### Change in volume per atom, distance to the site's neighbours, maximum atomic spin moment and maximum gap near the Fermi level of vanadium-doped crystals

For 10 vanadium-doped crystals, the table gives the change in volume per atom, distance to the site's neighbours, maximum atomic spin moment and maximum gap near the Fermi level that PBEsol calculations in the unnamed code yield.

```json
[
  {"crystal": "Na2MoO4", "crystal structure": "spinel", "defect": "V-doped, cell of 56 atoms", "change in volume (%)": -0.45, "mean distance to neighbours (Å)": 1.716, "max. spin moment of an atom (μB)": 0.196, "max. gap near the Fermi level (eV)": 4.1},
  {"crystal": "MgMoO4", "crystal structure": "C2/m", "defect": "V-doped, cell of 24 atoms", "change in volume (%)": -1.17, "mean distance to neighbours (Å)": 1.716, "max. spin moment of an atom (μB)": 0.325, "max. gap near the Fermi level (eV)": 3.2},
  {"crystal": "Mg3WN4", "crystal structure": "Pmn2_1", "defect": "V-doped, cell of 32 atoms", "change in volume (%)": -1.02, "mean distance to neighbours (Å)": 1.809, "max. spin moment of an atom (μB)": 0.163, "max. gap near the Fermi level (eV)": 3.1},
  {"crystal": "Si2N2O", "crystal structure": "Cmc2_1", "defect": "V-doped, cell of 40 atoms", "change in volume (%)": 1.41, "mean distance to neighbours (Å)": 1.829, "max. spin moment of an atom (μB)": 0.741, "max. gap near the Fermi level (eV)": 2.0},
  {"crystal": "Sr2ZnMoO6", "crystal structure": "I4/m", "defect": "V-doped, cell of 40 atoms", "change in volume (%)": -1.48, "mean distance to neighbours (Å)": 1.878, "max. spin moment of an atom (μB)": 0.082, "max. gap near the Fermi level (eV)": 1.9},
  {"crystal": "TiNiO3", "crystal structure": "R-3", "defect": "V-doped, cell of 40 atoms", "change in volume (%)": -0.53, "mean distance to neighbours (Å)": 1.928, "max. spin moment of an atom (μB)": 1.500, "max. gap near the Fermi level (eV)": 0.5},
  {"crystal": "TiZnO3", "crystal structure": "R-3", "defect": "V-doped, cell of 40 atoms", "change in volume (%)": -0.37, "mean distance to neighbours (Å)": 1.941, "max. spin moment of an atom (μB)": 0.681, "max. gap near the Fermi level (eV)": 2.4},
  {"crystal": "Ge2SnO6", "crystal structure": "C2/c", "defect": "V-doped, cell of 36 atoms", "change in volume (%)": -1.02, "mean distance to neighbours (Å)": 1.949, "max. spin moment of an atom (μB)": 0.692, "max. gap near the Fermi level (eV)": 2.4},
  {"crystal": "BaSrZrTiO6", "crystal structure": "P4_2/m", "defect": "V-doped, cell of 40 atoms", "change in volume (%)": -1.71, "mean distance to neighbours (Å)": 1.959, "max. spin moment of an atom (μB)": 0.653, "max. gap near the Fermi level (eV)": 1.5},
  {"crystal": "BaZrO3", "crystal structure": "I4/mcm", "defect": "V-doped, cell of 40 atoms", "change in volume (%)": -1.78, "mean distance to neighbours (Å)": 1.978, "max. spin moment of an atom (μB)": 0.772, "max. gap near the Fermi level (eV)": 1.8}
]
```

The distance to the site's neighbours and the maximum gap near the Fermi level tend to move in opposite directions: a larger distance to the site's neighbours usually comes with a smaller maximum gap near the Fermi level. V-doped Ge2SnO6 runs against this tendency: its distance to the site's neighbours is larger than that of V-doped Sr2ZnMoO6 (1.949 Å against 1.878 Å), yet its maximum gap near the Fermi level is larger (2.4 eV against 1.9 eV). If we average over the 3 crystals that contain titanium, we obtain a maximum gap near the Fermi level of 1.5 eV. The remaining crystals give 2.6 eV. The smallest maximum gap near the Fermi level belongs to V-doped TiNiO3 (0.5 eV), the largest maximum gap near the Fermi level to V-doped Na2MoO4 (4.1 eV).